These are calculated values, not measured ones: lattice parameter a and Fermi velocity for 6 crystals with the Heusler structure that contain palladium, computed with r2SCAN+rVV10 using VASP.

```
crystal  a (Å)  mean Fermi velocity (×10⁵ m/s)
CuPd2Sn   6.25                             9.7
Al2AuPd   6.20                            13.2
Ni2PdSn   6.02                             6.1
Li2AuPd   5.99                            11.1
LiPd2Sn   6.27                             9.2
LiPd2Ge   6.01                             7.6
```

Al2AuPd has the highest Fermi velocity in the table at 13.2 ×10⁵ m/s, and Ni2PdSn the lowest Fermi velocity at 6.1 ×10⁵ m/s. There is no clear trend between the Fermi velocity and the lattice parameter a here.